Boron-doped crystals: calculated substitution energy, change in volume per atom and maximum gap near the Fermi level

We calculated the substitution energy, change in volume per atom and maximum gap near the Fermi level of 9 boron-doped crystals at the r2SCAN level with the unnamed plane-wave code. The values are listed in the table below.

| crystal | crystal structure | defect | substitution energy (eV) | change in volume (%) | max. gap near the Fermi level (eV) |
|---|---|---|---|---|---|
| Al3GaP2N2 | P3m1 | B-doped, cell of 32 atoms | -0.61 | 4.470 | 0.327 |
| Si13Sn | R3 | B-doped, cell of 28 atoms | 0.89 | -3.059 | 0.574 |
| Mg2ZnCdO4 | Pmm2 | B-doped, cell of 32 atoms | 0.96 | 1.262 | 1.592 |
| GaP | zinc blende | B-doped, cell of 54 atoms | 1.39 | -1.790 | 1.709 |
| GeO2 | Pbcn | B-doped, cell of 24 atoms | 2.29 | -0.730 | 2.042 |
| Ge3N4 | P31c | B-doped, cell of 28 atoms | 0.76 | -4.011 | 2.578 |
| MgZnSiO4 | Imma | B-doped, cell of 56 atoms | 3.95 | 0.123 | 3.545 |
| Y2CN2O2 | P6_3/mmc | B-doped, cell of 42 atoms | 1.10 | 0.327 | 4.043 |
| Mg2SiO4 | P-3m1 | B-doped, cell of 42 atoms | 4.20 | -1.426 | 5.114 |

We find no consistent trend linking the maximum gap near the Fermi level to the change in volume per atom among the entries listed. B-doped Al3GaP2N2 shows the largest change in volume per atom of all entries, 4.470 %. At the other end of the range lies B-doped Ge3N4, with -4.011 %.